**Table of maximum shift of a host atom and outward shift of the neighbours for point defects in crystals that contain sulfur**

Each of the 13 point defects in crystals that contain sulfur in the table has its maximum shift of a host atom and outward shift of the neighbours listed, as calculated with PBE+D3(BJ) in GPAW 26.7.0.

\begin{tabular}{lrrrr}
\hline
crystal & crystal structure & defect & max. shift of a host atom (Å) & mean outward shift of neighbours (Å) \\
\hline
WMo3S8 & Pmm2 & Mo vacancy (site 2 of 3), cell of 23 atoms & 0.028 & 0.0 \\
MoS2 & P6\_3/mmc & Mo vacancy, cell of 23 atoms & 0.028 & 0.0 \\
GaS & P6\_3/mmc & Ga-on-S antisite, +0.8\% biaxial strain in the (0001) plane, cell of 32 atoms & 0.048 & 0.0 \\
Ta2Mo2Se7S & P3m1 & Mo vacancy (site 2 of 2), cell of 35 atoms & 0.059 & 0.0 \\
NbWS4 & P-6m2 & Nb vacancy, cell of 23 atoms & 0.060 & 0.0 \\
TiSnSeS3 & P3m1 & S-on-Sn antisite, cell of 24 atoms & 0.111 & -0.1 \\
Ga2TeS & P-6m2 & Te-on-S antisite, +1.5\% biaxial strain in the (0001) plane, cell of 32 atoms & 0.116 & 0.1 \\
W2SeS3 & P3m1 & Se-on-W antisite (next to 6 S), cell of 24 atoms & 0.123 & 0.1 \\
ZrHfS4 & P-3m1 & Hf vacancy, cell of 35 atoms & 0.130 & -0.1 \\
ZrHfSe3S & P3m1 & Zr-on-Se antisite (site 2 of 3), cell of 24 atoms & 0.134 & 0.0 \\
GaInS2 & P6\_3mc & Ga-on-In antisite, +1.5\% biaxial strain in the (0001) plane, cell of 32 atoms & 0.148 & -0.1 \\
Ga4SeS3 & P3m1 & Ga-on-Se antisite, cell of 32 atoms & 0.149 & 0.0 \\
TaWS4 & P-6m2 & S vacancy (next to 3 Ta), cell of 23 atoms & 0.299 & 0.1 \\
\hline
\end{tabular}

The outward shifts of the neighbours do not follow the maximum shifts of a host atom in any recognisable pattern.